The defect formation energy and maximum shift of a host atom of copper interstitials

Calculations with PBEsol, performed in VASP, provide the defect formation energy and maximum shift of a host atom of 10 copper interstitials, which are shown in the table.

| crystal | crystal structure | defect | defect formation energy (eV) | max. shift of a host atom (Å) |
|---|---|---|---|---|
| AlIn5N6 | R3 | Cu interstitial, cell of 25 atoms | 3.044 | 0.23 |
| Al4GaInN6 | Cm | Cu interstitial, cell of 37 atoms | 5.531 | 0.17 |
| SrCuSb | P6_3/mmc | Cu interstitial, cell of 25 atoms | 1.628 | 0.60 |
| NaCl | rock salt | Cu interstitial, cell of 33 atoms | 4.088 | 0.33 |
| CrAgS2 | R3m | Cu interstitial, cell of 29 atoms | 0.698 | 1.95 |
| ZnCdHgS3 | P3m1 | Cu interstitial, cell of 25 atoms | 1.472 | 0.61 |
| Sc2GaInO6 | P-3m1 | Cu interstitial, cell of 31 atoms | 1.690 | 0.81 |
| SiSnC2 | P6_3mc | Cu interstitial, cell of 33 atoms | 3.980 | 0.12 |
| AlCuCl4 | P-42c | Cu interstitial, cell of 25 atoms | 2.688 | 0.75 |
| ScAlN2 | P3m1 | Cu interstitial, cell of 37 atoms | 3.934 | 0.21 |

The highest defect formation energy in the table belongs to the Cu interstitial in Al4GaInN6 (5.531 eV), while the Cu interstitial in CrAgS2 has the lowest (0.698 eV). Crystals with a larger maximum shift of a host atom tend to have a lower defect formation energy, although the relation is not strict. A case that does not fit is that of the Cu interstitial in NaCl and the Cu interstitial in ScAlN2. The maximum shift of a host atom is 0.33 Å for the Cu interstitial in NaCl and 0.21 Å for the Cu interstitial in ScAlN2, and the defect formation energy is 4.088 eV and 3.934 eV, so the crystal with the larger maximum shift of a host atom here has the higher defect formation energy. The same kind of departure appears when the Cu interstitial in Sc2GaInO6 is compared with the Cu interstitial in ZnCdHgS3. At 0.81 Å, the maximum shift of a host atom of the Cu interstitial in Sc2GaInO6 is larger than that of the Cu interstitial in ZnCdHgS3, which is 0.61 Å, but the defect formation energy of the Cu interstitial in Sc2GaInO6, at 1.690 eV, is higher than the value of 1.472 eV for the Cu interstitial in ZnCdHgS3.